# Values of change in volume per atom, density of states near the Fermi level and substitution energy calculated for zinc-doped crystals

The change in volume per atom, density of states near the Fermi level and substitution energy reported here for 10 zinc-doped crystals are calculated values. They were obtained with VASP 6.6.1, using r2SCAN.

| crystal | crystal structure | defect | change in volume (%) | DOS within 0.4 eV of the Fermi level (states/eV per atom) | substitution energy (eV) |
|---|---|---|---|---|---|
| Ti3Au | Pm-3n | Zn-doped, cell of 32 atoms | -0.282 | 1.00 | 1.1 |
| AlNi | CsCl type | Zn-doped, cell of 32 atoms | 0.030 | 0.44 | 0.9 |
| InAgSe2 | R-3m | Zn-doped, cell of 28 atoms | -1.799 | 0.36 | 0.9 |
| MnGaCo2 | Heusler | Zn-doped, cell of 32 atoms | 0.982 | 0.77 | 0.7 |
| CaAl2 | cubic Laves | Zn-doped, cell of 24 atoms | -0.510 | 0.49 | 0.2 |
| LuAl3 | P6_3/mmc | Zn-doped, cell of 24 atoms | -0.322 | 0.34 | 0.1 |
| Al3Ni | Pmmm | Zn-doped, cell of 32 atoms | -0.674 | 0.36 | 0.0 |
| MgMn | CsCl type | Zn-doped, cell of 32 atoms | 0.240 | 0.40 | -0.1 |
| Ag | hcp | Zn-doped, cell of 36 atoms | -0.523 | 0.25 | -0.2 |
| CuAg | R-3m | Zn-doped, cell of 32 atoms | 0.433 | 0.29 | -0.4 |

- In general, a higher density of states near the Fermi level is accompanied by a higher substitution energy.
- An exception to this trend is Zn-doped CaAl2: its density of states near the Fermi level is higher than that of Zn-doped InAgSe2 (0.49 states/eV per atom vs 0.36 states/eV per atom), yet its substitution energy is lower (0.2 eV vs 0.9 eV).
- A mean density of states near the Fermi level of 0.30 states/eV per atom is obtained for the 3 crystals that contain silver, compared with 0.54 states/eV per atom for the rest.
- Of the crystals listed, Zn-doped Ti3Au has the highest density of states near the Fermi level (1.00 states/eV per atom) and Zn-doped Ag the lowest density of states near the Fermi level (0.25 states/eV per atom).